Mean nearest-neighbour distance and formation energy across crystals of space group P2/m

Below are mean nearest-neighbour distance and formation energy of 13 crystals of space group P2/m, calculated with PBEsol using VASP 6.6.1. Mean atomic masses are from the formulas, not from the runs.

| crystal | mean nearest-neighbour distance (Å) | formation energy (eV/atom) | mean atomic mass (u) |
|---|---|---|---|
| Cr7W | 2.425 | 0.067 | 68 |
| InAg2Sn | 2.922 | 0.017 | 112 |
| W3MoSi8 | 2.591 | -0.487 | 73 |
| YScGaInN4 | 2.211 | -0.902 | 47 |
| Ti3SiO8 | 1.866 | -3.031 | 25 |
| GaCd4CuO6 | 2.119 | -1.056 | 57 |
| TiNb3 | 2.795 | 0.009 | 82 |
| W3Mo | 2.724 | -0.003 | 162 |
| HfGe3O8 | 1.915 | -2.205 | 44 |
| Nb7MoN8 | 2.160 | -1.096 | 54 |
| LaLuF6 | 2.263 | -4.101 | 53 |
| AlW7 | 2.705 | 0.026 | 164 |
| YSc5N6 | 2.240 | -2.024 | 33 |

The highest formation energy belongs to Cr7W (0.067 eV/atom) and the lowest to LaLuF6 (-4.101 eV/atom). Where the formation energy is higher, the mean atomic mass is mostly higher as well. Compare Cr7W and W3Mo: the formation energy of Cr7W is higher (0.067 eV/atom against -0.003 eV/atom), while its mean atomic mass is lower (68 u against 162 u). YSc5N6 and LaLuF6 also break the trend: YSc5N6 has the higher formation energy (-2.024 eV/atom against -4.101 eV/atom), yet its mean atomic mass is lower (33 u against 53 u).